## On the change in volume per atom and distance to the site's neighbours of point defects in crystals that contain indium

Calculations with PET-MAD-S 1.6 in UPET 0.3.1 provide the change in volume per atom and distance to the site's neighbours of 14 point defects in crystals that contain indium, which are set out in the table below.

| crystal | crystal structure | defect | change in volume (%) | mean distance to neighbours (Å) |
|---|---|---|---|---|
| In2SbP | P-4m2 | 25% Sn | 2.3 | 2.7228 |
| InN | wurtzite | 25% O | 1.8 | 2.2087 |
| AlIn2SbAs2 | P3m1 | Mg-doped, cell of 24 atoms | 1.0 | 2.6955 |
| GaInAsP | P3m1 | 25% Si | 0.8 | 2.4999 |
| In2AsN | R3m | 7.14% Sn | 0.7 | 2.2317 |
| ScInSe2 | R3m | P-doped, cell of 28 atoms | -0.1 | 2.6679 |
| AlInP2 | P3m1 | 16.7% Zn | -0.2 | 2.4139 |
| GaInP2 | R3m | Hg-doped, cell of 28 atoms | -0.3 | 2.4965 |
| Ga6In2Sb3As5 | P3m1 | Se-doped, cell of 48 atoms | -0.6 | 2.6605 |
| Sc6In2CN | Fm-3m | Ga-doped, cell of 40 atoms | -0.7 | 3.1395 |
| AgInTe2 | P-4m2 | Si-doped, cell of 32 atoms | -1.3 | 2.5861 |
| Ga3In2As5 | R3m | Si-doped, cell of 30 atoms | -1.9 | 2.3930 |
| ScAlInAs3 | P3m1 | 8.33% C | -3.1 | 2.4245 |
| InTe | I4/mmm | 25% P, +1% biaxial strain in the (001) plane | -5.4 | 2.9570 |

The largest distance to the site's neighbours in the table is found for Ga-doped Sc6In2CN, namely 3.1395 Å, and the smallest for InN with 25% O, namely 2.2087 Å. No clear relation between the change in volume per atom and the distance to the site's neighbours emerges from these results.